# Crystals that contain germanium: calculated bulk modulus and estimated Vickers hardness

We calculated the bulk modulus and estimated Vickers hardness of 12 crystals that contain germanium with MACE-MPA-0 as implemented in MACE 0.3.16, and the table that follows reports the values obtained. The mean atomic mass is included for comparison. It follows from the formula and is not an outcome of the calculations.

```
crystal             bulk modulus (GPa)  mean atomic mass (u)  estimated Vickers hardness (GPa)
Si3Ge3N8 (R-3m)                    247                  29.6                                31
Ge2SiN4 (spinel)                   230                  32.8                                29
Si3Ge3N8 (R3)                      215                  29.6                                18
Si4GeC5 (I-4)                      206                  24.5                                23
GeSn2N4 (Pm)                       130                  52.3                                 5
Si7Ge3 (R3m)                        83                  41.4                                 7
Ge7C (P-43m)                        78                  65.1                                 4
Si2Ge3Sn (I-4m2)                    64                  65.5                                 4
SiGe3Sn2 (P3m1)                     58                  80.6                                 3
Si2Ge3Sn2C (Pmm2)                   57                  65.4                                 3
SiGe5Sn4 (Imm2)                     53                  86.6                                 3
GeSn (zinc blende)                  52                  95.7                                 3
```

Within the table, Si3Ge3N8 (R-3m) has the highest bulk modulus, at 247 GPa, while GeSn has the lowest, at 52 GPa. A general tendency emerges from the data, in that a higher bulk modulus is usually found in crystals with a higher estimated Vickers hardness. Not all crystals follow the trend, as Si4GeC5 and Si3Ge3N8 (R3) show. The estimated Vickers hardness is higher for Si4GeC5 (23 GPa versus 18 GPa), but the bulk modulus of Si4GeC5, 206 GPa, is lower than that of Si3Ge3N8 (R3), 215 GPa. Splitting the table into the 4 crystals that contain nitrogen and the rest, we obtain mean bulk modulus values of 206 GPa and 81 GPa, respectively.